Crystals that contain aluminium and their calculated volume per atom, band gap and density

This table gives the volume per atom, band gap and density of 11 crystals that contain aluminium, as obtained from MS2 calculations carried out in VASP 6.6.1. Unlike the other columns, the mean atomic mass does not come from the calculations but simply from the formula.

| crystal | volume per atom (Å³) | band gap (eV) | mean atomic mass (u) | density (g/cm³) |
|---|---|---|---|---|
| YAlRh3 (cubic perovskite) | 17.8 | 0.00 | 84.9 | 7.91 |
| AlRu (P2_13) | 13.7 | 0.00 | 64.0 | 7.74 |
| MnAl6 (Cmcm) | 14.9 | 0.00 | 31.0 | 3.44 |
| GaAlP2 (R3m) | 20.3 | 1.92 | 39.7 | 3.25 |
| InAlSb2 (P-4m2) | 31.8 | 0.95 | 96.3 | 5.02 |
| AlSb (wurtzite) | 29.4 | 1.43 | 74.4 | 4.20 |
| MgAl (R-3m) | 19.2 | 0.00 | 25.6 | 2.22 |
| AlAgPtRu2 (I4mm) | 14.3 | 0.00 | 106.4 | 12.34 |
| AlAu2 (I4/mmm) | 16.0 | 0.00 | 140.3 | 14.53 |
| GaAlP2 (P3m1) | 20.3 | 1.87 | 39.7 | 3.25 |
| MgAl (P4/mmm) | 18.8 | 0.00 | 25.6 | 2.26 |

The volume per atom ranges from 13.7 Å³ for AlRu to 31.8 Å³ for InAlSb2. Looking down the table, one sees that the volume per atom mostly follows the band gap: crystals with a larger band gap usually have a larger volume per atom. GaAlP2 (R3m) is an exception to this trend: its band gap is larger than that of InAlSb2 (1.92 eV against 0.95 eV), yet its volume per atom is smaller (20.3 Å³ against 31.8 Å³).